Using VASP 6.6.1 with PBEsol, I obtained density, degree of spin polarisation near the Fermi level, density of states near the Fermi level and net spin moment per atom for 7 crystals of space group R3m. These are listed in the table.

| crystal | density (g/cm³) | degree of spin polarisation (%) | DOS within 0.2 eV of the Fermi level (states/eV per atom) | net moment per atom (μB) |
|---|---|---|---|---|
| Ni2CuRu | 10.137 | 13 | 1.313 | 0.116 |
| V2Mn3Ga2Co | 8.335 | 76 | 0.489 | 0.232 |
| TiCrCo2Sb2 | 7.925 | 100 | 0.558 | 0.333 |
| Mn2CdCuSb2 | 7.106 | 24 | 0.514 | 1.289 |
| CdFeSO | 6.446 | 54 | 0.703 | 0.930 |
| MnAsO3 | 4.728 | 100 | 0.153 | 0.800 |
| FeNi2Cu | 9.132 | 51 | 0.997 | 0.834 |

Of all the crystals, Ni2CuRu has the highest density, at 10.137 g/cm³, and MnAsO3 has the lowest, at 4.728 g/cm³. As a rule, the density is higher where the density of states near the Fermi level is higher, though not in every case. This does not hold for CdFeSO and V2Mn3Ga2Co. Although CdFeSO has the higher density of states near the Fermi level (0.703 states/eV per atom against 0.489 states/eV per atom), its density of 6.446 g/cm³ is lower than that of V2Mn3Ga2Co, 8.335 g/cm³. The mean density is 8.792 g/cm³ for the 3 crystals that contain copper and 6.859 g/cm³ for those that do not.